This table holds the work function, mean nearest-neighbour distance and density of states near the Fermi level that I calculated for 18 films with (100) faces. The calculations were done with PBE in VASP.

| crystal | crystal structure | film | work function (eV) | mean nearest-neighbour distance (Å) | DOS within 0.2 eV of the Fermi level (states/eV per atom) |
|---|---|---|---|---|---|
| In2Au(100) | P4/nmm | 5.3 Å | 4.04 | 2.961 | 0.4 |
| Mg4ZnPd(100) | C2/m | 5.0 Å | 3.53 | 2.793 | 0.5 |
| Li2Mg5W7(100) | – | 12 Å, Li at the surface | 3.25 | 2.672 | 0.7 |
| TaV(100) | Cmmm | 4.8 Å | 3.63 | 2.581 | 0.9 |
| TiCu(100) | – | 8 Å, Cu at the surface | 3.55 | 2.579 | 1.0 |
| WSi2(100) | I4/mmm | 9.7 Å | 4.91 | 2.574 | 0.5 |
| Ni3Sn(100) | Pmmn | 4.3 Å | 4.63 | 2.524 | 1.6 |
| ScTi2Ni3(100) | – | 8 Å, Sc at the surface | 2.65 | 2.514 | 1.0 |
| PdSe2(100) | Pa-3 | 9.3 Å | 4.85 | 2.475 | 0.4 |
| NiCu2(100) | C2/m | 11.4 Å | 4.43 | 2.469 | 0.9 |
| ZrTiMo2Si4(100) | – | 8 Å, Zr at the surface | 3.81 | 2.467 | 0.6 |
| WP(100) | – | 9 Å, P at the surface | 4.94 | 2.451 | 0.6 |
| ZrNiSi2(100) | Pmn2_1 | 7.7 Å | 4.03 | 2.433 | 0.4 |
| AlCoCu(100) | I4mm | 4.3 Å | 4.21 | 2.432 | 1.3 |
| NiGe(100) | – | 8 Å, Ge at the surface | 4.60 | 2.381 | 0.6 |
| TiCo2MoSi2(100) | Pmn2_1 | 5.4 Å | 4.58 | 2.325 | 1.2 |
| Sr2CuO3(100) | Immm | 7.1 Å | 2.58 | 2.087 | 0.3 |
| LaNiBN(100) | P4/nmm | 7.5 Å | 2.96 | 1.864 | 0.5 |

No clear connection between the work function and the density of states near the Fermi level shows up in these results. I find the largest work function for WP(100) (4.94 eV) and the smallest for Sr2CuO3(100) (2.58 eV). I obtain almost equal work functions for NiGe(100) and TiCo2MoSi2(100), 4.60 eV and 4.58 eV, yet a density of states near the Fermi level of 0.6 states/eV per atom for NiGe(100) and 1.2 states/eV per atom for TiCo2MoSi2(100).